The table below gives the surface energy and mean nearest-neighbour distance for 9 films with (111) faces, all of them calculated with EAM in LAMMPS.

```
crystal     crystal structure    film  surface energy (J/m²)  mean nearest-neighbour distance (Å)
Al(111)                   fcc  14.0 Å                  0.871                               2.8602
Au3Pd(111)         Cu3Au type   9.5 Å                  1.052                               2.7742
NiAu3(111)         Cu3Au type   9.2 Å                  1.040                               2.6987
FePd3(111)         Cu3Au type   9.0 Å                  1.566                               2.6655
Al2Pd(111)       antifluorite  10.3 Å                  0.907                               2.5719
AlCu3(111)         Cu3Au type   8.5 Å                  1.393                               2.5457
Co3Ag(111)         Cu3Au type   8.5 Å                  1.450                               2.5293
Co(111)                   fcc   4.1 Å                  3.055                               2.5012
Fe(111)                   bcc   9.8 Å                  1.997                               2.4519
```

The surface energy ranges from 0.871 J/m² for Al(111) to 3.055 J/m² for Co(111). The surface energy and the mean nearest-neighbour distance broadly run against each other in this table. A higher surface energy usually comes with a smaller mean nearest-neighbour distance. This does not hold for Au3Pd(111) and Al2Pd(111). Although Au3Pd(111) has the higher surface energy (1.052 J/m² against 0.907 J/m²), its mean nearest-neighbour distance (2.7742 Å) is larger than that of Al2Pd(111) (2.5719 Å). Averaged over the 3 crystals that contain aluminium, the surface energy is 1.057 J/m². For the other crystals the mean is 1.693 J/m².